Listed below are 12 crystals that contain manganese, each with its maximum atomic spin moment, density and mean nearest-neighbour distance, all calculated with optB88-vdW as implemented in VASP.

```
crystal,structure,max. spin moment of an atom (μB),density (g/cm³),mean nearest-neighbour distance (Å)
MnRh,CsCl type,3.41,9.477,2.619
Mn3AlIr4,Im-3m,3.36,14.299,2.626
MnFe2Pt,P-6m2,3.08,11.086,2.632
Sr2MnFeO6,Fm-3m,2.83,5.619,2.072
MnFeCoGe,F-43m,2.68,8.721,2.465
Mn3AlPt4,Im-3m,3.81,13.424,2.693
Sr2MnCoO6,Fm-3m,2.62,5.745,2.065
Mn3AlNi4,Im-3m,3.44,7.256,2.512
MnInFeCo,F-43m,2.66,8.771,2.596
Mn3AlCo4,Im-3m,2.70,7.758,2.458
KMnF3,cubic perovskite,4.52,3.399,2.270
MnGaFeCo,F-43m,2.48,8.653,2.462
```

At the extremes of the table are Mn3AlPt4, whose mean nearest-neighbour distance of 2.693 Å is the largest mean nearest-neighbour distance listed, and Sr2MnCoO6, whose mean nearest-neighbour distance of 2.065 Å is the smallest mean nearest-neighbour distance. Crystals with a larger mean nearest-neighbour distance tend, on the whole, to have a higher density as well. One departure concerns Mn3AlNi4 and MnGaFeCo. With a mean nearest-neighbour distance of 2.512 Å, Mn3AlNi4 exceeds MnGaFeCo (2.462 Å), while its density, at 7.256 g/cm³, is lower than that of MnGaFeCo, at 8.653 g/cm³. A similar exception is presented by KMnF3 and Sr2MnCoO6. Of the two, KMnF3 has the larger mean nearest-neighbour distance (2.270 Å and 2.065 Å, respectively), while its density of 3.399 g/cm³ is nonetheless lower than the value of 5.745 g/cm³ obtained for Sr2MnCoO6. A similar mean nearest-neighbour distance does not guarantee a similar density: MnRh and Mn3AlIr4, at 2.619 Å and 2.626 Å, have a density of 9.477 g/cm³ and 14.299 g/cm³ respectively.